# Calculated maximum shift of a host atom, outward shift of the neighbours and defect formation energy of point defects in crystals that contain antimony

Listed below are 12 point defects in crystals that contain antimony with their maximum shift of a host atom, outward shift of the neighbours and defect formation energy, all calculated with PET-OMat-S using UPET 0.3.1.

```
crystal       crystal structure                                                       defect  max. shift of a host atom (Å)  mean outward shift of neighbours (Å)  defect formation energy (eV)
Ga5Sb2As3                    Cm                   Sb vacancy (site 2 of 2), cell of 29 atoms                          0.606                                -0.232                          2.39
Al6Sb3AsP2                 Pmm2                   Al vacancy (site 6 of 6), cell of 47 atoms                          0.462                                -0.230                          2.84
Bi3SbTe6                      –     Sb-on-Te antisite (site 1 of 6), sheet, cell of 20 atoms                          0.112                                -0.095                          0.99
Sb2As2Te3Se3                  –  Sb vacancy (next to 3 Se and 2 Te), sheet, cell of 29 atoms                          0.700                                -0.071                          1.15
InSbSe3                       –                   Se-on-Sb antisite, sheet, cell of 20 atoms                          0.257                                -0.030                          1.42
AlInSbN                    P3m1                          Sb-on-Al antisite, cell of 36 atoms                          0.284                                -0.015                          1.87
La2ZnNiSb4                P-4m2            Zn-on-Sb antisite (site 2 of 3), cell of 32 atoms                          0.095                                -0.001                          0.79
InPd2Sb                  P4/mmm                                 Sb vacancy, cell of 31 atoms                          0.186                                 0.014                          0.38
RuSb2                      Pnnm                                 Sb vacancy, cell of 23 atoms                          0.293                                 0.063                          3.03
In4AgSbSe8                  R3m            Sb-on-In antisite (4-fold site), cell of 28 atoms                          0.272                                 0.087                          1.02
Al3SbAs2                   Imm2  As-on-Al antisite (next to 2 As and 2 Sb), cell of 30 atoms                          0.178                                 0.118                          1.61
In4SbAsP2                    Pm                          Sb-on-As antisite, cell of 32 atoms                          0.147                                 0.129                          0.39
```

- Crystals with a higher defect formation energy tend to have a larger maximum shift of a host atom.
- An exception appears when the Sb-on-Te antisite in Bi3SbTe6 is compared with the Sb vacancy in InPd2Sb. With a defect formation energy of 0.99 eV against 0.38 eV, the Sb-on-Te antisite in Bi3SbTe6 has the higher defect formation energy, while its maximum shift of a host atom (0.112 Å) is smaller than that of the Sb vacancy in InPd2Sb (0.186 Å).
- A similar exception appears for the Sb-on-Al antisite in AlInSbN relative to the Sb vacancy in Sb2As2Te3Se3. Its defect formation energy is higher (1.87 eV against 1.15 eV), while its maximum shift of a host atom is smaller (0.284 Å against 0.700 Å).
- The values of defect formation energy span from 3.03 eV for the Sb vacancy in RuSb2 down to 0.38 eV for the Sb vacancy in InPd2Sb.
- Crystals that contain aluminium, 3 in number, have a mean defect formation energy of 2.11 eV, while the rest average 1.28 eV.